For 9 hafnium-doped crystals that contain sulfur we compute the substitution energy and distance to the site's neighbours with PBE+D3(BJ), using VASP 6.6.1, and collect the results in the table below.

| crystal | crystal structure | defect | substitution energy (eV) | mean distance to neighbours (Å) |
|---|---|---|---|---|
| Sn3Se4S2 | P3m1 | Hf-doped, cell of 36 atoms | -2.4 | 2.683 |
| ZrSnSe3S | Cm | Hf-doped, cell of 36 atoms | 0.0 | 2.630 |
| ZrSn2Se2S4 | P3m1 | Hf-doped, cell of 36 atoms | 0.0 | 2.607 |
| NbSbS4 | P-6m2 | Hf-doped, cell of 24 atoms | -0.8 | 2.553 |
| SnS2 | CdI2 type | Hf-doped, −2.4% biaxial strain in the (0001) plane, cell of 27 atoms | -2.9 | 2.547 |
| ZrMoS4 | Pmmn | Hf-doped, cell of 24 atoms | 0.0 | 2.528 |
| MoSnS4 | P-6m2 | Hf-doped, −2% biaxial strain in the (0001) plane, cell of 24 atoms | -3.8 | 2.505 |
| LiTi3S6 | P-3m1 | Hf-doped, cell of 30 atoms | -0.6 | 2.496 |
| ZrMoTeS3 | P3m1 | Hf-doped, cell of 24 atoms | 0.1 | 2.444 |

In this table the substitution energy and the distance to the site's neighbours show no clear relation. Among these crystals, Hf-doped ZrMoTeS3 has the highest substitution energy, 0.1 eV, and Hf-doped MoSnS4 the lowest, -3.8 eV. The 4 crystals that contain zirconium have a mean substitution energy of 0.0 eV, the others one of -2.1 eV. The defects are neutral, and their energies refer to atoms exchanged with the pure elements.